Crystals of space group P4/mmm: minimum optical phonon frequency and mean nearest-neighbour distance

Each row of the table belongs to one of 10 crystals of space group P4/mmm and gives minimum optical phonon frequency and mean nearest-neighbour distance, calculated with PET-MAD-S 1.6 in UPET 0.3.1.

| crystal | min. optical phonon at Γ (cm⁻¹) | mean nearest-neighbour distance (Å) |
|---|---|---|
| VGaPb2O6 | -408.4 | 2.05 |
| AgAu | 92.5 | 2.92 |
| NbMoN2 | -375.1 | 2.19 |
| Sn2SN | -281.3 | 2.67 |
| Cs2AuSbBr6 | 20.0 | 2.97 |
| K2CaIN | -63.9 | 2.80 |
| AlSnS2F | -125.9 | 2.31 |
| ScBN2 | -723.5 | 2.10 |
| MoTe3O12 | -203.7 | 1.89 |
| K2GeSnCl6 | -145.8 | 2.85 |

The minimum optical phonon frequency and the mean nearest-neighbour distance tend to rise together: a crystal whose minimum optical phonon frequency is higher usually has a larger mean nearest-neighbour distance. Against the trend, the mean nearest-neighbour distance of MoTe3O12 (1.89 Å) is smaller than that of NbMoN2 (2.19 Å), even though the minimum optical phonon frequency of MoTe3O12 is higher, -203.7 cm⁻¹ against -375.1 cm⁻¹. The 4 crystals that contain nitrogen have a mean minimum optical phonon frequency of -360.9 cm⁻¹, the others one of -128.6 cm⁻¹.

Imaginary phonon frequencies are written in the table as negative numbers. If any are present, the structure is not stable in the form shown. Caution: some of these crystals exist only on paper, and calculations like these cannot tell whether all of them can be made.